**Calculated change in volume per atom and distance to the site's neighbours of point defects in crystals that contain tin**

Calculated values of the change in volume per atom and distance to the site's neighbours are reported for 6 point defects in crystals that contain tin. UPET 0.3.1 was used throughout, with PET-MAD-S 1.6 as the method.

| crystal | crystal structure | defect | change in volume (%) | mean distance to neighbours (Å) |
|---|---|---|---|---|
| Si3Ge4Sn | Amm2 | 6.25% Sb, +2.4% biaxial strain in the (001) plane | 1.063 | 2.6673 |
| AuSn | NiAs type | 6.25% Si | −1.455 | 2.6880 |
| Cu3Sn | P6_3/mmc | In-doped, cell of 24 atoms | −0.361 | 2.7426 |
| CuAuSn2 | P-3m1 | 25% Hg | 2.050 | 2.8812 |
| Au5Sn | R32 | 25% Rh | −2.506 | 2.9011 |
| Li4Mg2SiSn | Cmm2 | Bi-doped, cell of 32 atoms | 1.294 | 3.1279 |

The smallest distance to the site's neighbours is obtained for Si3Ge4Sn with 6.25% Sb, with 2.6673 Å, and the largest for Bi-doped Li4Mg2SiSn, with 3.1279 Å. When the distance to the site's neighbours is compared with the change in volume per atom, no clear pattern emerges.